### Table of calculated band gaps: crystals that contain gallium

Listed below are the band gaps of 17 crystals that contain gallium, as calculated with vdW-DF2 in SIESTA. The crystal structures had previously been relaxed with PBE+D3(BJ). The mean atomic mass is not a result of the calculations but follows directly from the chemical formula.

```json
[
  {"crystal": "Al2GaBN4 (P-6m2)", "mean atomic mass (u)": 23.8, "band gap (eV)": 2.121},
  {"crystal": "Ga2SeS (P-3m1)", "mean atomic mass (u)": 62.6, "band gap (eV)": 1.113},
  {"crystal": "Ga2SeS (P-6m2)", "mean atomic mass (u)": 62.6, "band gap (eV)": 0.936},
  {"crystal": "AlGa2InS6 (Cm)", "mean atomic mass (u)": 47.4, "band gap (eV)": 0.864},
  {"crystal": "GaInSeS (Cm)", "mean atomic mass (u)": 73.9, "band gap (eV)": 0.685},
  {"crystal": "GaSe (P6_3mc)", "mean atomic mass (u)": 74.3, "band gap (eV)": 0.682},
  {"crystal": "La3ScGa2Te9 (P31m)", "mean atomic mass (u)": 116.6, "band gap (eV)": 0.614},
  {"crystal": "La3Sc2GaTe9 (P31m)", "mean atomic mass (u)": 115.0, "band gap (eV)": 0.583},
  {"crystal": "Al2GaIn9Se12 (P31m)", "mean atomic mass (u)": 87.7, "band gap (eV)": 0.538},
  {"crystal": "AlGa2In9Se12 (P31m)", "mean atomic mass (u)": 89.5, "band gap (eV)": 0.389},
  {"crystal": "GaInSe2 (Cm)", "mean atomic mass (u)": 85.6, "band gap (eV)": 0.374},
  {"crystal": "Ga2TeSe (R3m)", "mean atomic mass (u)": 86.5, "band gap (eV)": 0.334},
  {"crystal": "GaIn3Se4 (P3m1)", "mean atomic mass (u)": 91.3, "band gap (eV)": 0.254},
  {"crystal": "Ga4TeSeS2 (P3m1)", "mean atomic mass (u)": 68.7, "band gap (eV)": 0.226},
  {"crystal": "GaTe (P-6m2)", "mean atomic mass (u)": 98.7, "band gap (eV)": 0.225},
  {"crystal": "GaSbTeSe2 (Cm)", "mean atomic mass (u)": 95.4, "band gap (eV)": 0.000},
  {"crystal": "Ga2BiSb (P4mm)", "mean atomic mass (u)": 117.5, "band gap (eV)": 0.000}
]
```

- A mean band gap of 0.978 eV is obtained for the 4 crystals that contain aluminium, and one of 0.464 eV for the rest.
- Crystals with a higher mean atomic mass tend to have a smaller band gap.
- The tendency does not hold for La3ScGa2Te9 and Ga4TeSeS2. With a mean atomic mass of 116.6 u, La3ScGa2Te9 exceeds Ga4TeSeS2 (68.7 u), but its band gap, 0.614 eV, is larger than that of Ga4TeSeS2, 0.226 eV.

It should be kept in mind that such calculations do not establish whether each of these crystals can be synthesized. Some are known only as computed structures.